We calculated the band gap and extinction coefficient at 589 nm of 10 crystals of three elements with r2SCAN+D3(BJ) in VASP 6.6.1. The table reports the results. The mean atomic mass in the table comes from the chemical formula, not from the calculations.

```
crystal   structure  band gap (eV)  extinction coefficient at 589 nm  mean atomic mass (u)
SiSbTe3         R-3          0.739                               1.9                   107
NbAlF8         Amm2          4.809                               0.0                    27
NbInF8         Amm2          4.741                               0.0                    36
SiSbS3          R-3          1.053                               0.5                    49
Al7InP8       P-3m1          0.000                               1.1                    34
Al7InAs8      P-3m1          0.000                               2.9                    56
Mg2ZnAs2       P3m1          0.966                               0.2                    53
Hg4Se3S          Cm          1.256                               0.2                   134
AgAuS2         C2/m          0.000                               2.3                    92
CdCN2          R-3m          2.810                               0.0                    38
```

As a rule, a larger band gap goes with a lower extinction coefficient at 589 nm, though the rule need not hold for every pair. One exception is SiSbTe3. Its band gap of 0.739 eV exceeds the 0.000 eV of Al7InP8, but its extinction coefficient at 589 nm (1.9) is higher than that of Al7InP8 (1.1).